Volume per atom and density in a set of crystals that contain zirconium

The table below lists volume per atom and density for 11 crystals that contain zirconium, all calculated with LDA in VASP.

<table>
<tr><th>crystal</th><th>structure</th><th>volume per atom (Å³)</th><th>density (g/cm³)</th></tr>
<tr><td>ZrS2</td><td>CdI2 type</td><td>21.1</td><td>4.08</td></tr>
<tr><td>ZrCu2</td><td>P4/mmm</td><td>21.4</td><td>5.66</td></tr>
<tr><td>Zr2N</td><td>rutile</td><td>15.4</td><td>7.04</td></tr>
<tr><td>Zr2Al3</td><td>Fdd2</td><td>17.9</td><td>4.89</td></tr>
<tr><td>ZrO2</td><td>P4_2/nmc</td><td>10.8</td><td>6.32</td></tr>
<tr><td>ZrH</td><td>P4_2/mmc</td><td>12.5</td><td>6.14</td></tr>
<tr><td>ZrAs5</td><td>F-43m</td><td>18.5</td><td>6.95</td></tr>
<tr><td>ZrHg3</td><td>Fm-3m</td><td>20.3</td><td>14.19</td></tr>
<tr><td>ZrO2</td><td>fluorite</td><td>10.6</td><td>6.43</td></tr>
<tr><td>ZrSiS</td><td>P4/nmm</td><td>16.3</td><td>5.15</td></tr>
<tr><td>SrZrO3</td><td>cubic perovskite</td><td>13.8</td><td>5.47</td></tr>
</table>

In this table, volume per atom and density don't appear to be related in any clear way. Density is the mean atomic mass divided by the volume per atom. With mass in u and volume in Å³, multiplying by 1.6605 gives g/cm³.